## Effective hole mass, mean nearest-neighbour distance and density for a set of crystals that contain tin

The effective hole mass, mean nearest-neighbour distance and density in this table were calculated for 15 crystals that contain tin with r2SCAN. The calculations were run in VASP. The mean atomic mass is included for comparison. It follows from the formula and was not calculated.

| crystal | structure | hole mass (mₑ) | mean nearest-neighbour distance (Å) | mean atomic mass (u) | density (g/cm³) |
|---|---|---|---|---|---|
| ZrZn4SiGeSnN8 | P1 | 0.677 | 1.893 | 43 | 5.84 |
| HfTiSn2O8 | Imm2 | 1.708 | 2.007 | 49 | 6.93 |
| BaZrTiSnO6 | P4mm | 0.737 | 2.079 | 49 | 5.82 |
| HfSn3O8 | Pmmm | 1.546 | 2.068 | 55 | 7.50 |
| SnPbSb2Cl2O4 | Amm2 | 1.201 | 2.378 | 70 | 6.26 |
| SnO2 | Pa-3 | 2.192 | 2.082 | 50 | 7.55 |
| HfGeSn2O8 | I-4m2 | 1.687 | 1.926 | 51 | 6.95 |
| Zn3Sn2O5 | Imm2 | 1.028 | 1.986 | 51 | 5.50 |
| ZrSnS4 | Imma | 0.731 | 2.563 | 56 | 3.91 |
| MgAg2SnSe4 | I-4 | 0.308 | 2.583 | 84 | 5.12 |
| Si7SnC8 | R3m | 0.605 | 1.893 | 26 | 3.88 |
| Si2GeSnO8 | P3 | 2.556 | 1.676 | 31 | 2.86 |
| HfSi2SnO8 | Cm | 2.120 | 1.824 | 40 | 6.60 |
| GeSnO4 | P-42_1m | 1.466 | 1.923 | 43 | 6.60 |
| Sn2Pb3Te4Se | R3m | 0.110 | 3.171 | 145 | 7.35 |

In general, the mean nearest-neighbour distance tends to be larger where the mean atomic mass is higher, though not in every case. HfGeSn2O8 goes against this trend. Its mean atomic mass is higher than that of BaZrTiSnO6, 51 u against 49 u. Yet its mean nearest-neighbour distance is smaller, 1.926 Å against 2.079 Å. Sn2Pb3Te4Se shows the largest mean nearest-neighbour distance in the table (3.171 Å), while the smallest belongs to Si2GeSnO8 (1.676 Å).